**Crystals of space group F-43m that contain fluorine: shear modulus, bulk modulus, elastic constant C44 and lattice parameter a**

The shear modulus, bulk modulus, elastic constant C44 and lattice parameter a of 8 crystals of space group F-43m that contain fluorine were computed with PET-MAD-S 1.6 in UPET. The table collects the results.

| crystal | shear modulus (GPa) | bulk modulus (GPa) | C44 (GPa) | a (Å) |
|---|---|---|---|---|
| TlAgGeF6 | 10.43 | 49.3 | 7 | 8.46 |
| CsRbInAgF6 | 14.60 | 47.4 | 12 | 9.00 |
| KAgSnF6 | 9.40 | 43.7 | 5 | 8.73 |
| KNaGeF6 | 21.49 | 39.3 | 17 | 8.09 |
| LiTlGeF6 | 6.32 | 35.8 | 20 | 8.00 |
| NaTlGeF6 | 16.39 | 35.1 | 15 | 8.27 |
| NaInGeF6 | 13.46 | 34.8 | 11 | 8.28 |
| CsNaGeF6 | 11.00 | 29.3 | 15 | 8.48 |

The elastic constant C44 ranges from 5 GPa for KAgSnF6 to 20 GPa for LiTlGeF6. In general, a higher elastic constant C44 goes with a smaller lattice parameter a, with some exceptions. An exception is CsRbInAgF6. Its elastic constant C44 is higher than that of TlAgGeF6 (12 GPa against 7 GPa), but its lattice parameter a is larger: 9.00 Å against 8.46 Å. For the 3 crystals that contain silver, the mean elastic constant C44 is 8 GPa, against 16 GPa for the rest.